## The maximum zone-centre phonon frequency without LO shift, mean nearest-neighbour distance, shear modulus and bulk modulus of crystals of three elements

Calculations with PET-MAD-S 1.6 in UPET 0.3.1 provide the maximum zone-centre phonon frequency without LO shift, mean nearest-neighbour distance, shear modulus and bulk modulus of 8 crystals of three elements, which are set out in the table below.

| crystal | structure | max. phonon at Γ, no LO shift (cm⁻¹) | mean nearest-neighbour distance (Å) | shear modulus (GPa) | bulk modulus (GPa) |
|---|---|---|---|---|---|
| Al4N3F3 | C2 | 852.2 | 1.858 | 84.95 | 129.0 |
| TaSbO5 | Pmc2_1 | 976.5 | 1.888 | 29.34 | 37.0 |
| In6PN5 | P3m1 | 576.2 | 2.188 | 44.11 | 119.5 |
| CaCuN | P6_3/mmc | 288.5 | 2.286 | 50.91 | 111.7 |
| ScAlP2 | P-4m2 | 391.8 | 2.438 | 17.07 | 75.5 |
| TiVSi4 | F222 | 461.0 | 2.487 | 130.66 | 152.6 |
| NbIrRu2 | P4/mmm | 197.4 | 2.735 | 129.15 | 253.1 |
| CaLiIn2 | F-43m | 250.9 | 3.139 | 4.66 | 37.4 |

The highest maximum zone-centre phonon frequency without LO shift in the table is found for TaSbO5, namely 976.5 cm⁻¹, and the lowest for NbIrRu2, namely 197.4 cm⁻¹. As a rough tendency, rather than a strict rule, the mean nearest-neighbour distance is smaller for those crystals whose maximum zone-centre phonon frequency without LO shift is higher. TiVSi4 runs against this tendency: its maximum zone-centre phonon frequency without LO shift of 461.0 cm⁻¹ is higher than that of CaCuN (288.5 cm⁻¹), yet its mean nearest-neighbour distance, 2.487 Å, is larger than the 2.286 Å found for CaCuN.